# Minimum optical phonon frequency, elastic constant C11 and elastic constant C13 across crystals of space group R32 that contain oxygen

The minimum optical phonon frequency, elastic constant C11 and elastic constant C13 in this table came from PET-OMat-S calculations run in UPET, one for each of the 11 crystals of space group R32 that contain oxygen.

```
crystal    min. optical phonon at Γ (cm⁻¹)  C11 (GPa)  C13 (GPa)
Mn3Au3O8                           -101.13      93.89     111.05
LiFeC2O6                             64.33     129.50      17.91
Co3Au3O8                           -116.67     146.42     106.07
LiCrC2O6                             91.49     146.84      18.93
LiTiC2O6                             87.59     150.85      22.37
Fe3Au3O8                           -107.36     172.86     134.56
LaTi2PbO6                            40.46     248.84     119.35
VFeO3                               157.45     284.23     127.86
LiAgOs2O6                            73.19     289.17     137.62
CrFeO3                              181.52     324.23     130.02
CrCoO3                              243.85     350.18     138.71
```

On the whole, elastic constant C11 and minimum optical phonon frequency moved together here. Where the elastic constant C11 was higher, the minimum optical phonon frequency was mostly higher. An exception we marked was Fe3Au3O8. Its elastic constant C11 of 172.86 GPa was higher than the 129.50 GPa of LiFeC2O6, but its minimum optical phonon frequency of -107.36 cm⁻¹ came out lower than the 64.33 cm⁻¹ of LiFeC2O6. Likewise, when we put LaTi2PbO6 next to LiCrC2O6, LaTi2PbO6 had the higher elastic constant C11 at 248.84 GPa compared with 146.84 GPa, but for minimum optical phonon frequency it was the other way round from what the trend suggested, with 40.46 cm⁻¹ for LaTi2PbO6 being lower than 91.49 cm⁻¹ for LiCrC2O6.

As we went through the phonon table, we read each negative frequency as an imaginary one. That pointed to a structure that was not stable in this form.